# Point defects in crystals that contain silicon: defect formation energy, outward shift of the neighbours and maximum shift of a host atom

Below are defect formation energy, outward shift of the neighbours and maximum shift of a host atom of 6 point defects in crystals that contain silicon. The values come from LAK calculations run in VASP.

| crystal | crystal structure | defect | defect formation energy (eV) | mean outward shift of neighbours (Å) | max. shift of a host atom (Å) |
|---|---|---|---|---|---|
| Si3Ge4Sn | P-43m | Sn vacancy, cell of 31 atoms | 3.0 | -0.217 | 0.2 |
| Si5Ge4Sn3 | P3m1 | Ge-on-Sn antisite (site 3 of 3), cell of 36 atoms | -0.4 | -0.142 | 0.1 |
| Al2Si | CdI2 type | Si vacancy, cell of 26 atoms | 0.1 | -0.115 | 0.3 |
| SiGe3 | P-6m2 | Ge vacancy (site 3 of 3), cell of 31 atoms | 2.7 | -0.055 | 0.2 |
| Si3Ge5 | P-43m | Si-on-Ge antisite (next to 4 Ge), cell of 32 atoms | 0.0 | -0.048 | 0.0 |
| Mg2Si | antifluorite | Si vacancy, cell of 47 atoms | 3.0 | -0.038 | 0.0 |

No clear link between defect formation energy and outward shift of the neighbours appears in these data.